**Crystals that contain platinum compared by density and volume per atom**

Calculations with PET-OMAD-S, run in UPET 0.3.1, supplied the density and volume per atom of the 15 crystals that contain platinum collected in the table below. Unlike the other columns, the mean atomic mass needs no calculation of this kind, since it comes straight from the formula.

| crystal | density (g/cm³) | mean atomic mass (u) | volume per atom (Å³) |
|---|---|---|---|
| ZnAuPt4 (P-6) | 19.13 | 173.8 | 15.1 |
| K2PtBr6 (P4/mnc) | 4.67 | 83.6 | 29.8 |
| SrPt2 (cubic Laves) | 13.63 | 159.3 | 19.4 |
| BaPt5 (P6/mmm) | 16.29 | 185.5 | 18.9 |
| Ti2NiPtGe2 (P-4m2) | 8.57 | 82.5 | 16.0 |
| BaHfPt2 (Amm2) | 11.69 | 176.5 | 25.1 |
| Pd3Pt5Si8 (Pm) | 10.69 | 95.0 | 14.8 |
| AgPt (P4/nmm) | 16.03 | 151.5 | 15.7 |
| PtSi (Pmma) | 13.06 | 111.6 | 14.2 |
| Sc3NiPt2 (P-3m1) | 9.68 | 97.3 | 16.7 |
| Pt5S4 (P2_1/c) | 12.39 | 122.6 | 16.4 |
| PtBi (NiAs type) | 14.85 | 202.0 | 22.6 |
| Pt3SnS4 (Pmmm) | 8.57 | 104.0 | 20.2 |
| YInPt2P (P4/nmm) | 10.84 | 125.0 | 19.1 |
| Ta5Pt3Si8 (Pm) | 11.92 | 107.2 | 14.9 |

As a rule, crystals with a higher density here also have a higher mean atomic mass, though the pattern is not without exceptions. Not every crystal follows suit. Although ZnAuPt4 exceeds PtBi in density, with 19.13 g/cm³ against 14.85 g/cm³, its mean atomic mass of 173.8 u is lower than that of PtBi, which is 202.0 u. At first sight it seems odd that PtBi is the less dense of the two, since its atoms are heavier than those of ZnAuPt4. The explanation lies in space: each atom of PtBi takes up 22.6 Å³ on average, against 15.1 Å³ for ZnAuPt4, and that more than offsets the extra mass.